Calculated ionisation energy, minimum direct gap and electron affinity of films with (11-20) faces

The table lists the ionisation energy, minimum direct gap and electron affinity of 9 films with (11-20) faces, as calculated with PW91 in VASP. Prior to these calculations, all structures were relaxed with PBEsol.

| crystal | crystal structure | film | ionisation energy (eV) | minimum direct gap (eV) | electron affinity (eV) |
|---|---|---|---|---|---|
| ZnCdSe2(11-20) | P3m1 | 6.2 Å | 5.87 | 1.97 | 3.90 |
| GaAlP2(11-20) | R3m | 7.7 Å | 5.63 | 1.70 | 4.32 |
| CdHgS2(11-20) | P3m1 | 8.3 Å | 5.93 | 1.41 | 4.52 |
| SnPbTeS(11-20) | R3m | 4.3 Å | 4.68 | 1.35 | 3.47 |
| SiGeSn2(11-20) | R3m | 6.4 Å, H-capped | 4.79 | 1.30 | 3.70 |
| Si3Ge(11-20) | R3m | 7.8 Å, H-capped | 4.74 | 1.20 | 3.53 |
| HgZnTe2(11-20) | R3m | 8.9 Å | 5.09 | 1.13 | 3.96 |
| Hg3Te2Se(11-20) | P3m1 | 9.0 Å | 5.02 | 0.59 | 4.43 |
| AgInTe2(11-20) | R3m | 8.8 Å | 4.58 | 0.50 | 4.37 |

The highest ionisation energy in the table is found for CdHgS2(11-20) (5.93 eV), the lowest for AgInTe2(11-20) (4.58 eV). Where the minimum direct gap is larger, the ionisation energy is mostly higher too. One exception is given by SnPbTeS(11-20), whose minimum direct gap (1.35 eV) is larger than that of HgZnTe2(11-20) (1.13 eV) while its ionisation energy (4.68 eV) is lower than that of HgZnTe2(11-20) (5.09 eV). A deviation of the same kind is observed for Si3Ge(11-20) relative to Hg3Te2Se(11-20). The minimum direct gap of Si3Ge(11-20) is larger, at 1.20 eV against 0.59 eV, but a lower ionisation energy is obtained for it (4.74 eV against 5.02 eV). The 4 crystals that contain tellurium have a mean ionisation energy of 4.84 eV. For the others, the mean is 5.39 eV.